# Computed ionisation energy, electron affinity and minimum direct gap for a set of sheets that contain tin

The following table collects ionisation energy, electron affinity and minimum direct gap for 11 sheets that contain tin. These are calculated values, obtained with PBEsol using GPAW 26.7.0. These calculations start from structures that had been relaxed with PBE, not with the method used for the values themselves.

| crystal | ionisation energy (eV) | electron affinity (eV) | minimum direct gap (eV) |
|---|---|---|---|
| TiSnF8 | 10.390 | 6.544 | 3.85 |
| GeSnO2 | 5.003 | 2.522 | 2.81 |
| MgSnP2S6 | 5.824 | 3.974 | 2.32 |
| CaSnO2 | 3.726 | 1.818 | 2.03 |
| SnS2 | 6.823 | 5.323 | 1.74 |
| Hf2SnSeS5 | 6.292 | 5.582 | 1.20 |
| SnBi2Te4 | 5.192 | 4.515 | 1.00 |
| Sc2SnTe4 | 5.198 | 4.601 | 0.99 |
| SnBiSbSe4 | 5.395 | 4.872 | 0.88 |
| ZrTiSnS6 | 6.456 | 5.989 | 0.87 |
| TiSn3SeS7 | 6.493 | 6.017 | 0.48 |

The electron affinity of TiSnF8, 6.544 eV, is the largest in the table, while that of CaSnO2, 1.818 eV, is the smallest. If we compare the electron affinity with the ionisation energy, we see a general tendency for a larger electron affinity to come with a higher ionisation energy. Sc2SnTe4 and MgSnP2S6 are one example that goes against this tendency. Sc2SnTe4 has the larger electron affinity (4.601 eV against 3.974 eV), but its ionisation energy is lower: 5.198 eV against 5.824 eV. A further exception is ZrTiSnS6 compared with SnS2: its electron affinity is larger (5.989 eV against 5.323 eV), yet its ionisation energy is lower (6.456 eV against 6.823 eV). The 3 crystals that contain titanium have a mean electron affinity of 6.183 eV, while the others average 4.151 eV.